### Band gaps of crystals that contain potassium

For 6 crystals that contain potassium, band gaps were calculated with r2SCAN+D3(BJ)-ATM, using the unnamed code. The results are tabulated below. These calculations start from structures relaxed with r2SCAN. Mean atomic mass follows directly from composition and needs no calculation.

```
crystal,structure,mean atomic mass (u),band gap (eV)
K2TiF6,P-3m1,27,5.5
KNa2AsO4,I-42m,28,4.4
K2GeF6,P-3m1,29,7.3
K2RhF6,P-3m1,33,0.3
K2IrF6,P-3m1,43,0.4
KCd4As3,R-3m,89,0.0
```

The table shows band gap falling as mean atomic mass rises. Crystals with a higher mean atomic mass mostly have a smaller band gap. K2GeF6 and K2TiF6 break the pattern. Mean atomic mass: 29 u for K2GeF6, 27 u for K2TiF6. Band gap: 7.3 eV for K2GeF6, 5.5 eV for K2TiF6, so the band gap of K2GeF6 is larger.